The following table presents the change in volume per atom and density of states near the Fermi level of 10 point defects in crystals that contain tellurium, as calculated with PBEsol using the unnamed plane-wave code.

| crystal | crystal structure | defect | change in volume (%) | DOS within 0.4 eV of the Fermi level (states/eV per atom) |
|---|---|---|---|---|
| La4InTe3 | I4/mmm | Zn-doped, cell of 32 atoms | -0.820 | 0.568 |
| PdTe2 | CdI2 type | 16.7% I | 2.516 | 0.542 |
| PdTe | NiAs type | 6.25% Bi | 3.543 | 0.520 |
| Ag3BiTe4 | C2/m | S-doped, cell of 24 atoms | -2.799 | 0.431 |
| Cu3SbTe4 | I-42m | Ag-doped, cell of 32 atoms | 1.321 | 0.410 |
| InTe | rock salt | Zn-doped, cell of 32 atoms | -1.368 | 0.405 |
| GaInTe2 | R-3m | Pb-doped, cell of 52 atoms | 0.585 | 0.401 |
| In4Te3 | R-3m | 16.7% Cl | 1.142 | 0.357 |
| PtTeSe | Cm | Sb-doped, cell of 27 atoms | 0.021 | 0.343 |
| Bi2TeO2 | I4/mmm | 5.56% Sb | -0.267 | 0.073 |

The change in volume per atom does not follow the density of states near the Fermi level in any recognizable way across the crystals listed.